For 19 crystals of space group P-6m2, the density, elastic constant C11, Poisson's ratio and elastic constant C44 were calculated with EAM in LAMMPS 22 Jul 2025. The results are listed in the table below.

| crystal | density (g/cm³) | C11 (GPa) | Poisson's ratio | C44 (GPa) |
|---|---|---|---|---|
| Al3Cu5 | 5.7 | 136.5 | 0.4406 | 11 |
| AlCo2Ag | 7.5 | 199.4 | 0.3383 | 40 |
| TiCo2Ag | 7.9 | 202.4 | 0.3436 | 43 |
| Fe2CoNi | 8.4 | 215.6 | 0.3595 | 42 |
| FeCo2Ni | 8.7 | 247.3 | 0.3466 | 51 |
| Co5Cu3 | 8.8 | 242.9 | 0.3339 | 47 |
| CoCu3 | 8.8 | 226.8 | 0.3340 | 37 |
| Co3Cu | 8.8 | 251.5 | 0.3274 | 57 |
| CoCu2Ag | 9.2 | 165.8 | 0.3824 | 26 |
| Fe2Pd | 9.3 | 213.4 | 0.3578 | 36 |
| Co3Pd | 9.6 | 258.7 | 0.3554 | 53 |
| Co2NiPd | 9.6 | 254.2 | 0.3428 | 56 |
| Ni3Pd | 9.7 | 240.2 | 0.3273 | 42 |
| CoNi2Pd | 9.7 | 241.0 | 0.3425 | 44 |
| NiAg3 | 10.0 | 166.7 | 0.3571 | 28 |
| CoNi4Pd5 | 10.3 | 238.2 | 0.3628 | 36 |
| Cu7Au | 10.6 | 154.6 | 0.3903 | 20 |
| Ag3Pd | 10.8 | 170.1 | 0.3594 | 26 |
| NiCu6Pt | 11.3 | 241.4 | 0.3244 | 42 |

The table shows no clear relation between elastic constant C44 and density.